For 14 crystals that contain selenium we calculated the minimum direct gaps with LDA, using GPAW. The results are collected in the table below. The structures were not relaxed in this step but had already been optimised with rev-vdW-DF2. Mean atomic masses were computed from the chemical formulae and do not depend on the calculations.

```
crystal	mean atomic mass (u)	minimum direct gap (eV)
W3MoSe8 (Pmm2)	106.60	1.07
Sn3Se5S (P3m1)	87.01	0.66
GeSe (R3m)	75.80	0.45
Ge2SnTe2Se (P3m1)	99.69	0.47
W3MoSe3S5 (Pm)	87.06	1.28
HfSnSeS3 (P3m1)	78.73	1.28
Ge4Se3S (Pmm2)	69.94	0.64
YGe2SbSe5 (P3m1)	83.42	0.68
GaInSe2 (P3m1)	85.62	0.15
Cu2WSe2S2 (P2)	76.14	1.36
PtSnP2Se6 (C2)	84.96	0.69
PbSe (P6_3/mmc)	143.09	1.05
HgPbSeS (P3m1)	129.71	0.40
CrWSe4 (P-6m2)	91.95	0.43
```

At 1.36 eV, the minimum direct gap of Cu2WSe2S2 is the largest in the set. The smallest value, 0.15 eV, belongs to GaInSe2. For the crystals in the table, the mean atomic mass and the minimum direct gap appear to be unrelated. The mean atomic mass of Sn3Se5S (87.01 u) is close to that of GaInSe2 (85.62 u), whereas their minimum direct gaps differ appreciably (0.66 eV and 0.15 eV).